What follows are the calculated ionisation energy, surface energy and band gap of 16 films that contain beryllium. The method was PBE, and the program was VASP 6.6.1.

| crystal | crystal structure | film | ionisation energy (eV) | surface energy (J/m²) | band gap (eV) |
|---|---|---|---|---|---|
| LiBeAs(100) | P4/nmm | 5.6 Å | 4.238 | 0.656 | 0.5 |
| LiBeP(100) | P4/nmm | 7.2 Å | 4.329 | 0.708 | 1.6 |
| BeGeAs2(11-20) | R3m | 7.7 Å | 4.983 | 0.699 | 0.3 |
| BeCd2Se2S(010) | Imm2 | 6.1 Å | 5.159 | 0.372 | 1.3 |
| MgBe2Pb2S5(100) | C2/m | 19.3 Å | 5.345 | 0.086 | 0.5 |
| Zn2BeHg2Te5(11-20) | R3m | 4.4 Å | 5.352 | 0.096 | 1.8 |
| Be3CdTe2S2(11-20) | R3m | 7.8 Å | 5.436 | 0.228 | 1.9 |
| ZnBeTeS(11-20) | R3m | 5.9 Å | 5.480 | 0.053 | 1.4 |
| BeCdTeSe(11-20) | P3m1 | 10.4 Å | 5.514 | 0.208 | 1.7 |
| ZnBe3TeSe2S(010) | Cm | 11.4 Å | 5.831 | 0.595 | 1.7 |
| MgBe3O4(11-20) | P3m1 | 4.3 Å | 5.896 | 0.856 | 3.7 |
| BeTe(11-20) | wurtzite | 4.0 Å | 5.914 | 0.294 | 2.9 |
| Be2Cd2TeS3(11-20) | P3m1 | 3.9 Å | 6.032 | −0.090 | 2.7 |
| ZnBeSe2(110) | I-42d | 3.9 Å | 6.144 | 0.284 | 3.1 |
| Zn3Be3Se2S4(010) | Cm | 5.6 Å | 6.202 | 0.440 | 2.3 |
| BeSe(11-20) | wurtzite | 3.7 Å | 6.467 | 0.327 | 3.8 |

Crystals with a higher ionisation energy tend to have a larger band gap as well. Zn3Be3Se2S4(010) and MgBe3O4(11-20) go against this tendency. Zn3Be3Se2S4(010) has the higher ionisation energy, 6.202 eV against 5.896 eV. Yet its band gap is smaller, 2.3 eV against 3.7 eV. A similar ionisation energy does not guarantee a similar band gap. ZnBe3TeSe2S(010) and MgBe3O4(11-20) show this, with ionisation energy values of 5.831 eV and 5.896 eV but band gap values of 1.7 eV and 3.7 eV.